Calculated minimum direct gap, mean nearest-neighbour distance and density of crystals that contain yttrium

Calculated values (r2SCAN, GPAW 26.7.0) of the minimum direct gap, mean nearest-neighbour distance and density are listed for 8 crystals that contain yttrium.

\begin{tabular}{lrrrr}
\hline
crystal & structure & minimum direct gap (eV) & mean nearest-neighbour distance (Å) & density (g/cm³) \\
\hline
Y3C2I & P-3m1 & 0.636 & 2.61 & 5.51 \\
YGaP2 & P3m1 & 1.377 & 2.47 & 3.54 \\
Y6ScInN8 & P2/m & 0.908 & 2.39 & 5.99 \\
YSeF & R-3m & 3.513 & 2.34 & 4.77 \\
YSF & R-3m & 3.883 & 2.33 & 4.00 \\
YOF & half-Heusler & 6.395 & 2.32 & 5.33 \\
Y2Sc3N5 & C2/m & 1.080 & 2.26 & 5.00 \\
Sr2YSbO6 & Fm-3m & 4.713 & 2.18 & 5.61 \\
\hline
\end{tabular}

In most cases, the crystal with the larger mean nearest-neighbour distance has the smaller minimum direct gap. YSeF and Y2Sc3N5 go against this. YSeF has the larger mean nearest-neighbour distance (2.34 Å against 2.26 Å), yet its minimum direct gap is larger: 3.513 eV against 1.080 eV.